**Ionisation energy, electron affinity and minimum direct gap computed for films with (101) faces that contain oxygen**

The table below lists the ionisation energy, electron affinity and minimum direct gap of 6 films with (101) faces that contain oxygen, calculated with PBE in Quantum ESPRESSO. Structural relaxation was carried out separately, with PBEsol, prior to these calculations.

```
crystal        crystal structure                     film  ionisation energy (eV)  electron affinity (eV)  minimum direct gap (eV)
GeO2(101)                 rutile                    9.7 Å                   7.328                   5.561                    1.766
Ti2SO3(101)                    –   10 Å, S at the surface                   7.210                   5.642                    1.631
TiO2(101)                      –   10 Å, O at the surface                   6.712                   4.558                    2.153
Ti2SeO3(101)                   –  10 Å, Se at the surface                   6.340                   5.430                    0.959
Ge3S2O4(101)                   –    7 Å, S at the surface                   6.240                   5.151                    1.141
Ge3Se2O4(101)                  –   7 Å, Se at the surface                   5.241                   4.551                    0.882
```

In general, the larger the electron affinity, the higher the ionisation energy, although the trend is not strict. Compare Ti2SO3(101) and GeO2(101): the electron affinity is 5.642 eV for Ti2SO3(101) and 5.561 eV for GeO2(101), so Ti2SO3(101) has the larger electron affinity. Its ionisation energy, however, is lower: 7.210 eV against 7.328 eV. The electron affinity ranges from 4.551 eV for Ge3Se2O4(101) to 5.642 eV for Ti2SO3(101). The electron affinity hardly separates TiO2(101) (4.558 eV) from Ge3Se2O4(101) (4.551 eV). The ionisation energy does: 6.712 eV against 5.241 eV.